**Calculated mean nearest-neighbour distance and surface energy of films that contain silver**

Calculations with PET-MAD-S 1.6 in UPET 0.3.1 gave the mean nearest-neighbour distance and surface energy of 13 films that contain silver. These values are collected in the table.

```
crystal,crystal structure,film,mean nearest-neighbour distance (Å),surface energy (J/m²)
CoAgO2(11-20),R-3m,7.1 Å,1.91,1.7
LiAgF2(100),Pmn2_1,4.7 Å,1.93,0.5
GaAgO2(11-20),R-3m,7.5 Å,1.95,1.1
Ag2O(111),Pn-3m,10.9 Å,2.06,0.7
AgSe(110),zinc blende,6.2 Å,2.53,0.3
ZnAgPt2(110),P4/mmm,6.1 Å,2.64,1.6
AlAg(10-11),R-3m,10.2 Å,2.70,1.0
CuAg2Sn(010),P2_1/m,4.5 Å,2.70,0.8
SrAgBiSe3(010),P2_1/m,8.4 Å,2.73,0.5
Li2AgSn2(001),I4_1/amd,14.9 Å,2.75,1.1
InAgAu3(11-20),P3m1,4.6 Å,2.78,0.8
LiCdAg2(110),Heusler,9.4 Å,2.79,0.7
Zr2Ag(001),I4/mmm,12.1 Å,2.98,2.5
```

In mean nearest-neighbour distance, Zr2Ag(001) leads the table with 2.98 Å. CoAgO2(11-20) comes last with 1.91 Å. No clear trend links the surface energy to the mean nearest-neighbour distance in these crystals. CoAgO2(11-20) and LiAgF2(100) have nearly the same mean nearest-neighbour distance, 1.91 Å and 1.93 Å. Their surface energy differs clearly, 1.7 J/m² against 0.5 J/m².